I used VASP with rev-vdW-DF2 to calculate the energy above the bulk, ionisation energy and electron affinity of the 8 single layers in this table.

| crystal | energy above the bulk (J/m²) | ionisation energy (eV) | electron affinity (eV) |
|---|---|---|---|
| CaCl2 | 0.17 | 8.35 | 2.609 |
| MgSn2O3 | 0.25 | 4.97 | 2.891 |
| SbAsO4 | 0.45 | 6.92 | 3.460 |
| GePbS3 | 0.40 | 6.08 | 3.865 |
| GePbPBr | 0.34 | 5.39 | 4.627 |
| Na2ReI6 | 0.21 | 6.19 | 5.340 |
| Sn3Se4S2 | 0.29 | 6.24 | 5.458 |
| Zr2TiSe6 | 0.36 | 5.52 | 5.484 |

There is no clear tendency linking energy above the bulk and electron affinity among these entries. SbAsO4 has the highest energy above the bulk in the table, 0.45 J/m², and CaCl2 has the lowest energy above the bulk, 0.17 J/m².